**Point defects in crystals that contain aluminium and their calculated density of states near the Fermi level and distance to the site's neighbours**

Calculated values of the density of states near the Fermi level and distance to the site's neighbours are reported for 11 point defects in crystals that contain aluminium. All calculations were performed with GPAW 26.7.0 at the PBE level.

| crystal | crystal structure | defect | DOS within 0.4 eV of the Fermi level (states/eV per atom) | mean distance to neighbours (Å) |
|---|---|---|---|---|
| AlGa5In2 | Fmmm | 20% Hg | 0.4 | 3.103 |
| Al2Cu | I4/mcm | Ga-doped, cell of 24 atoms | 0.3 | 2.964 |
| Al3Cu2 | P-3m1 | 16.7% Sn | 0.3 | 2.949 |
| AlAg | WC type | 12.5% Pd | 0.3 | 2.840 |
| V2AlC | P6_3/mmc | Zn-doped, cell of 32 atoms | 0.6 | 2.830 |
| Mn2Al5 | P4/mbm | 12.5% Zn | 0.5 | 2.730 |
| AlCu3 | P4/mmm | Sn-doped, cell of 32 atoms | 0.3 | 2.698 |
| AlNi2As | Pmn2_1 | 25% Zn, −0.8% biaxial strain in the (001) plane | 0.4 | 2.566 |
| BaAl2P2 | P6_3/mmc | 6.25% Ge | 0.1 | 2.510 |
| AlFe | CsCl type | Zn-doped, cell of 32 atoms | 1.1 | 2.464 |
| Be5Al4Fe2 | C2/m | Zn-doped, cell of 33 atoms | 0.4 | 2.304 |

The densities of states near the Fermi level are not ordered in any evident manner by the distances to the site's neighbours.